## Computed densities for crystals that contain titanium

Using GPAW at the PBEsol+D3(BJ) level, we calculated the densities of 8 crystals that contain titanium. The table summarizes the results. Mean atomic masses follow from the composition and are not outputs of the calculations.

| crystal | density (g/cm³) | mean atomic mass (u) |
|---|---|---|
| TiAg (P4/nmm) | 8.2 | 77.87 |
| TiAl3 (Pmm2) | 3.5 | 32.20 |
| TiAu (P4/nmm) | 12.8 | 122.42 |
| TiW (Cmmm) | 12.8 | 115.85 |
| Ti2Co (cubic Laves) | 6.4 | 51.56 |
| Ti3Pt (Pm-3n) | 9.5 | 84.67 |
| TiC (rock salt) | 5.1 | 29.94 |
| TiB2 (P6/mmm) | 4.7 | 23.16 |

A higher mean atomic mass mostly goes with a higher density. Compared with TiC, TiAl3 has a higher mean atomic mass, 32.20 u against 29.94 u, and nevertheless a lower density, 3.5 g/cm³ against 5.1 g/cm³. Comparing TiAl3 with TiC, the former has the heavier atoms yet the lower density. The difference in volume per atom, 15.3 Å³ versus 9.7 Å³, explains this.